Point defects in crystals that contain carbon: calculated density of states near the Fermi level and change in volume per atom

The table gives the density of states near the Fermi level and change in volume per atom of 16 point defects in crystals that contain carbon, all of which I computed at the PBE level using VASP.

| crystal | crystal structure | defect | DOS within 0.4 eV of the Fermi level (states/eV per atom) | change in volume (%) |
|---|---|---|---|---|
| VWC2 | Pmm2 | 25% B | 0.8 | 2.495 |
| Ta3Nb3Ru2C4 | P-3m1 | 16.7% Ge | 0.5 | 0.480 |
| TiMo3CN3 | P3m1 | 16.7% W | 0.5 | 0.358 |
| MoSiC2 | R3m | 25% Ta | 0.4 | 1.413 |
| Ti3CN2 | P-3m1 | Sn-doped, cell of 24 atoms | 0.4 | 3.172 |
| NbMoCN | P3m1 | 11.1% O | 0.4 | 0.213 |
| TaSiC2 | P6_3mc | 25% N | 0.4 | -2.457 |
| WSiC2 | R3m | 25% Ga | 0.3 | 2.644 |
| Ti2CN | Cmmm | 12.5% Sn | 0.3 | 4.535 |
| Ti4WC5 | R-3m | 20% N | 0.3 | -0.615 |
| Nb4AlC3 | P6_3/mmc | 12.5% Hf | 0.2 | 1.287 |
| ZrHf4C5 | R-3m | 25% W | 0.2 | -3.970 |
| ZrHfC2 | R-3m | Mo-doped, cell of 28 atoms | 0.2 | -1.528 |
| Si4GeC3 | P-43m | 12.5% Ga | 0.2 | 1.513 |
| ZrTiC2 | R-3m | 7.14% P | 0.2 | 3.218 |
| HfC | rock salt | W-doped, cell of 32 atoms | 0.2 | -1.395 |

I find the largest change in volume per atom for Ti2CN with 12.5% Sn and the smallest for ZrHf4C5 with 25% W, at 4.535 % and -3.970 % respectively. The density of states near the Fermi level does not follow the change in volume per atom in any clear way here. Among the crystals, 3 contain hafnium. Their mean change in volume per atom is -2.298 %, compared with 1.404 % for the others.